Table of densities for crystals that contain zirconium

We ran SevenNet-0 calculations in SevenNet for 13 crystals that contain zirconium. The table shows the resulting densities. The mean atomic mass is not a calculated result. It follows from the formula. These calculations do not show whether all of these crystals can be made. Some exist only on paper.

```
crystal     structure  mean atomic mass (u)  density (g/cm³)
Zr3Nb3Hg2        P321                119.20             9.71
Zr2SiGe        Pmn2_1                 70.79             6.37
Zr3Hf2O10        R-3m                 52.71             7.83
Zr3As4          I-43d                 81.91             6.91
ZrHfMn4        P6_3mc                 81.58             9.48
Zr2SiN4            Cc                 38.08             5.14
ZrHfAl6          Cmcm                 53.95             5.17
BaZrNbPbO6       P4mm                 62.47             7.04
Zr2N           rutile                 65.48             6.64
ZrHf2MoC4        C2/m                 74.02            10.15
KZr2FeO6         Amm2                 37.34             4.21
ZrSiGe2O8        Pmmm                 32.71             5.29
YZrB4            Immm                 37.23             5.58
```

The density spans from 4.21 g/cm³ for KZr2FeO6 to 10.15 g/cm³ for ZrHf2MoC4. Crystals with a higher mean atomic mass tend to have a higher density as well. Compare Zr2SiGe (mean atomic mass 70.79 u, density 6.37 g/cm³) with Zr3Hf2O10 (mean atomic mass 52.71 u, density 7.83 g/cm³). Zr2SiGe has the higher mean atomic mass, yet the lower density. Here the atomic mass does not decide the result. The atoms of Zr2SiGe are heavier, yet it is the less dense crystal. Each atom has 18.4 Å³ of space, against 11.2 Å³ in Zr3Hf2O10. Since density is mean atomic mass over volume per atom, that is the reason. Split the table into two groups. The 4 crystals that contain hafnium have a mean density of 8.16 g/cm³. The rest have a mean of 6.32 g/cm³.